**Data for films with (111) faces: calculated surface energy, density of states near the Fermi level and work function**

The following data cover 7 films with (111) faces. For each, the table gives the surface energy, density of states near the Fermi level and work function, calculated with PBEsol in VASP 6.6.1.

| crystal | crystal structure | film | surface energy (J/m²) | DOS within 0.2 eV of the Fermi level (states/eV per atom) | work function (eV) |
|---|---|---|---|---|---|
| ScIr3(111) | Cu3Au type | 11.2 Å | 2.32 | 1.04 | 4.6 |
| Fe(111) | bcc | 6.4 Å | 3.20 | 1.20 | 4.1 |
| Zr3Al(111) | Cu3Au type | 7.5 Å | 1.91 | 1.77 | 4.1 |
| Mo(111) | bcc | 6.3 Å | 3.46 | 1.06 | 4.0 |
| Sc3In(111) | Cu3Au type | 7.7 Å | 1.28 | 1.64 | 3.8 |
| NaPb3(111) | Cu3Au type | 14.0 Å | 0.39 | 0.42 | 3.7 |
| La3Mg(111) | Cu3Au type | 5.8 Å | 0.83 | 1.52 | 3.2 |

Among these crystals the work function is largest for ScIr3(111) and smallest for La3Mg(111), with values of 4.6 eV and 3.2 eV. The work function and the surface energy tend to go together here. Where the work function is larger, the surface energy is mostly higher as well. ScIr3(111) and Mo(111) show an exception. The work function is larger for ScIr3(111) (4.6 eV, against 4.0 eV for Mo(111)), yet the surface energy of ScIr3(111) is lower: 2.32 J/m² against 3.46 J/m².